Here we collect the transverse speed of sound, elastic constant C44 and density of 7 crystals that contain lithium. Every value was calculated with MACE-MPA-0, using MACE 0.3.16.

```
crystal	structure	transverse speed of sound (km/s)	C44 (GPa)	density (g/cm³)
BaLiPdH3	P6_3/mmc	1.81	7.0	4.75
Li2Ta3MnO8	R3m	2.00	15.2	7.32
LiMg2Zn	Heusler	2.90	40.8	2.79
LiPd	CsCl type	2.11	46.3	6.99
LiMgPtSn	F-43m	2.02	59.8	8.39
LiTaO3	R3c	3.40	86.7	7.21
LiRu2W	Heusler	2.84	96.8	11.83
```

Of all the crystals in the table, LiTaO3 has the highest transverse speed of sound at 3.40 km/s, while BaLiPdH3 has the lowest transverse speed of sound at 1.81 km/s. As a rule of thumb, the transverse speed of sound tends to be higher where the elastic constant C44 is higher. There are exceptions. LiMgPtSn goes against this: its elastic constant C44 is higher than that of LiMg2Zn (59.8 GPa against 40.8 GPa), yet its transverse speed of sound is lower (2.02 km/s against 2.90 km/s).